Using PBE as implemented in Quantum ESPRESSO, the effective electron mass and effective hole mass of 7 crystals of space group R3m that contain sulfur were calculated. The results are shown below.

\begin{tabular}{lrr}
\hline
crystal & electron mass (mₑ) & hole mass (mₑ) \\
\hline
Zn5Te4S & 0.10 & 0.195 \\
Cd4HgS5 & 0.07 & 0.215 \\
MgHgS2 & 0.11 & 0.280 \\
Mg3Cd5SeS7 & 0.18 & 0.492 \\
Zn5Pb2SeS6 & 0.96 & 0.545 \\
Mg5Se2S3 & 0.23 & 0.756 \\
ZnAlInS4 & 0.16 & 0.991 \\
\hline
\end{tabular}

The effective electron mass is largest for Zn5Pb2SeS6 and smallest for Cd4HgS5, with values of 0.96 mₑ and 0.07 mₑ. The effective hole mass and the effective electron mass tend to rise together: a larger effective hole mass usually comes with a larger effective electron mass. For ZnAlInS4 (effective hole mass 0.991 mₑ, effective electron mass 0.16 mₑ) and Zn5Pb2SeS6 (effective hole mass 0.545 mₑ, effective electron mass 0.96 mₑ), the tendency fails: the larger effective hole mass belongs to ZnAlInS4, yet its effective electron mass is smaller. Among the 3 crystals that contain selenium, the effective electron mass averages 0.46 mₑ, while the others average 0.11 mₑ. These results do not establish that every crystal listed can be made. Some of them are known only from calculations.